This exercise uses calculated data for 19 films that contain cadmium. The table gives ionisation energy and band gap, obtained with HSE06 in VASP. All crystal structures had been optimized with PBE before the calculations.

| crystal | crystal structure | film | ionisation energy (eV) | band gap (eV) |
|---|---|---|---|---|
| Cs2CdF4(001) | I4/mmm | 7.4 Å | 6.81 | 5.74 |
| Cs2CdCl4(100) | I4/mmm | 13.4 Å | 6.87 | 4.25 |
| Mg4CdO5(010) | Immm | 8.8 Å | 6.01 | 3.50 |
| Zn2CdS3(100) | I-4m2 | 7.9 Å | 6.63 | 3.04 |
| AlInCdO4(11-20) | R3m | 6.7 Å | 7.05 | 2.62 |
| Zn4CdTe2S3(11-20) | R3m | 8.3 Å | 6.06 | 2.56 |
| MgCd2Te3(11-20) | P3m1 | 7.0 Å | 5.93 | 2.51 |
| Zn4CdTe5(100) | I-4m2 | 8.9 Å | 5.74 | 2.40 |
| MnCdS2(11-20) | R3m | 4.1 Å | 5.84 | 2.38 |
| CdS(110) | zinc blende | 16.7 Å | 6.63 | 2.36 |
| MgCd2O3(11-20) | P3m1 | 8.7 Å | 6.39 | 2.14 |
| CdTe(110) | zinc blende | 9.3 Å | 5.82 | 2.12 |
| CdSe(110) | zinc blende | 13.1 Å | 6.27 | 2.00 |
| MgCd4TeS4(100) | I-4m2 | 8.6 Å | 5.77 | 1.95 |
| ZnCdHgSe3(11-20) | P3m1 | 8.6 Å | 6.18 | 1.92 |
| CdHg2Te2S(11-20) | P3m1 | 9.1 Å | 5.72 | 1.56 |
| Cd2AsBr(11-20) | P3m1 | 9.0 Å | 5.54 | 1.52 |
| Cd2AsCl(11-20) | P3m1 | 9.0 Å | 5.53 | 1.45 |
| MgZnCdO3(001) | – | 9 Å, Cd at the surface | 5.28 | 1.45 |

Next we compare the band gap with the ionisation energy. Crystals with a larger band gap mostly have a higher ionisation energy as well. An example against the trend is Zn4CdTe5(100) compared with ZnCdHgSe3(11-20). With 2.40 eV against 1.92 eV, Zn4CdTe5(100) has the larger band gap. Its ionisation energy, however, is lower: 5.74 eV against 6.18 eV.